Here are 8 crystals that contain silicon with their mean nearest-neighbour distance, effective electron mass and formation energy. The values come from PBEsol calculations run in GPAW 26.7.0.

```
crystal        structure  mean nearest-neighbour distance (Å)  electron mass (mₑ)  formation energy (eV/atom)
ZnSiO3              Ibam                                 1.70                0.46                      −2.227
ZrHfSi2O8          I-4m2                                 1.72                1.90                      −3.204
HfSiO4                P2                                 1.72                0.59                      −2.977
ZnSiO3                Cm                                 1.75                0.31                      −2.012
Zr3Si3N8              R3                                 1.81                1.06                      −1.200
TiNiSi      half-Heusler                                 2.39                0.86                      −0.819
Ga4SiGeSe2           I-4                                 2.44                0.04                      −0.242
Mg6SiTe2C          Fm-3m                                 2.45                0.31                      −0.258
```

As a rule, a larger mean nearest-neighbour distance goes along with a higher formation energy in this table, though it doesn't hold for every pair. It doesn't hold for ZrHfSi2O8 and ZnSiO3 (Ibam). With 1.72 Å against 1.70 Å, ZrHfSi2O8 has the larger mean nearest-neighbour distance of the two, yet its formation energy (−3.204 eV/atom) is lower than that of ZnSiO3 (Ibam) (−2.227 eV/atom). At the top end for mean nearest-neighbour distance is Mg6SiTe2C with 2.45 Å. At the bottom is ZnSiO3 (Ibam) with 1.70 Å.